The values in the table are computed ones: the bulk modulus, density of states near the Fermi level and shear modulus of 9 crystals of three elements, from vdW-DF runs in SIESTA 5.4.2.

| crystal | structure | bulk modulus (GPa) | DOS within 0.2 eV of the Fermi level (states/eV per atom) | shear modulus (GPa) |
|---|---|---|---|---|
| LiLaAg | P-6m2 | 36.70 | 0.97 | 13.3 |
| LaZnAg | P-6m2 | 49.09 | 0.81 | 20.6 |
| LiIn2Ir | Heusler | 88.78 | 0.43 | 30.7 |
| TaCdO3 | cubic perovskite | 187.64 | 0.42 | 60.2 |
| TaZnO3 | cubic perovskite | 191.91 | 0.39 | 63.3 |
| TaHgO3 | cubic perovskite | 193.62 | 0.35 | 68.1 |
| HfTaC2 | P-4m2 | 185.03 | 0.35 | 68.4 |
| MgTaO3 | cubic perovskite | 183.66 | 0.32 | 39.9 |
| HfNbC2 | P4/mmm | 255.59 | 0.32 | 190.4 |

In TaZnO3 0.39 states/eV per atom, TaCdO3 0.42 states/eV per atom, TaHgO3 0.35 states/eV per atom a single element steps down its group while the rest stays the same. The density of states near the Fermi level does not follow a single direction along this series. A lower density of states near the Fermi level is usually found in the crystals with a higher shear modulus, although not in every case. The tendency does not hold for TaZnO3 and MgTaO3. The shear modulus of TaZnO3 is higher, 63.3 GPa compared with 39.9 GPa, but its density of states near the Fermi level, 0.39 states/eV per atom, is higher than that of MgTaO3, 0.32 states/eV per atom. Of the crystals in the table, 5 contain tantalum. Their mean density of states near the Fermi level is 0.37 states/eV per atom, while the others have a mean of 0.63 states/eV per atom.